### The transverse speed of sound, volume per atom, bulk modulus and density of crystals that contain gallium

Using PW91 in GPAW 26.7.0, we calculated the transverse speed of sound, volume per atom, bulk modulus and density of 7 crystals that contain gallium, and the results are collected in the table below. With PW91, crystals generally come out slightly too large, and their densities correspondingly slightly too low.

```json
[
  {"crystal": "GaSb (zinc blende)", "transverse speed of sound (km/s)": 2.334, "volume per atom (Å³)": 29.8, "bulk modulus (GPa)": 46, "density (g/cm³)": 5.332},
  {"crystal": "GaAs (zinc blende)", "transverse speed of sound (km/s)": 2.819, "volume per atom (Å³)": 23.9, "bulk modulus (GPa)": 63, "density (g/cm³)": 5.025},
  {"crystal": "Ga3AlAs4 (P-43m)", "transverse speed of sound (km/s)": 2.933, "volume per atom (Å³)": 23.8, "bulk modulus (GPa)": 65, "density (g/cm³)": 4.675},
  {"crystal": "GaAlAs2 (P-4m2)", "transverse speed of sound (km/s)": 3.051, "volume per atom (Å³)": 23.7, "bulk modulus (GPa)": 66, "density (g/cm³)": 4.319},
  {"crystal": "GaAl3As4 (P-43m)", "transverse speed of sound (km/s)": 3.185, "volume per atom (Å³)": 23.6, "bulk modulus (GPa)": 67, "density (g/cm³)": 3.962},
  {"crystal": "GaP (zinc blende)", "transverse speed of sound (km/s)": 3.545, "volume per atom (Å³)": 21.2, "bulk modulus (GPa)": 79, "density (g/cm³)": 3.938},
  {"crystal": "GaN (wurtzite)", "transverse speed of sound (km/s)": 4.163, "volume per atom (Å³)": 12.1, "bulk modulus (GPa)": 185, "density (g/cm³)": 5.742}
]
```

Sorting the crystals by volume per atom puts them in exactly the reverse of their order by transverse speed of sound, with no exceptions. Moving one element down its group, the transverse speed of sound falls at every step: GaP 3.545 km/s, GaAs 2.819 km/s, GaSb 2.334 km/s. Of all the crystals here, GaN has the highest transverse speed of sound, at 4.163 km/s, and GaSb the lowest transverse speed of sound, at 2.334 km/s.